For 8 crystals that contain hydrogen, we calculated the effective hole mass and band gap with GLLB-SC, using GPAW 26.7.0. The results are collected in the table below. Prior to these calculations, the structures were relaxed with PBE. Whether each of these crystals can actually be made is not shown by such calculations. Some of them are known only on paper.

```
crystal    structure  hole mass (mₑ)  band gap (eV)
BaTiH2S2        Pmm2           0.376            1.3
ZnSnH6          Imma           0.468            1.1
SrHBr         P4/nmm           0.915            6.9
BaTiTe2H2       Pmm2           0.359            0.6
ZnGeH6          Imma           0.464            1.1
BaTiH2Se2       Pmm2           0.421            1.2
KNaTe2H2          Pm           0.833            4.5
AlTlH4        I4/mcm           0.515            1.3
```

As a rule, though not without exceptions, the crystals with the larger effective hole masses also show the larger band gaps. ZnSnH6 runs against this trend. Its effective hole mass is larger than that of BaTiH2S2 (0.468 mₑ against 0.376 mₑ), yet its band gap is smaller (1.1 eV against 1.3 eV). The largest effective hole mass in the table belongs to SrHBr (0.915 mₑ), and the smallest to BaTiTe2H2 (0.359 mₑ). Averaged over the 3 crystals that contain titanium, the effective hole mass is 0.385 mₑ. For the remaining crystals, the average is 0.639 mₑ.